We calculate the minimum direct gap and bulk modulus of 6 crystals with the zinc-blende structure with RPBE, using VASP 6.6.1, and collect the results in the table below.

<table>
<tr><th>crystal</th><th>minimum direct gap (eV)</th><th>bulk modulus (GPa)</th></tr>
<tr><td>SnC</td><td>0.512</td><td>113.9</td></tr>
<tr><td>AlP</td><td>3.083</td><td>79.2</td></tr>
<tr><td>SiC</td><td>4.514</td><td>205.8</td></tr>
<tr><td>GaP</td><td>1.509</td><td>70.7</td></tr>
<tr><td>SiGe</td><td>1.179</td><td>69.7</td></tr>
<tr><td>InP</td><td>0.415</td><td>54.2</td></tr>
</table>

The minimum direct gap is largest for SiC, at 4.514 eV, and smallest for InP, at 0.415 eV. You can see a tendency for the bulk modulus to be higher where the minimum direct gap is larger.

GaP does not fit this tendency: its minimum direct gap is larger than that of SnC (1.509 eV against 0.512 eV), yet its bulk modulus is lower, 70.7 GPa against 113.9 GPa. Go down the group in AlP 3.083 eV, GaP 1.509 eV, InP 0.415 eV, and the minimum direct gap decreases each time.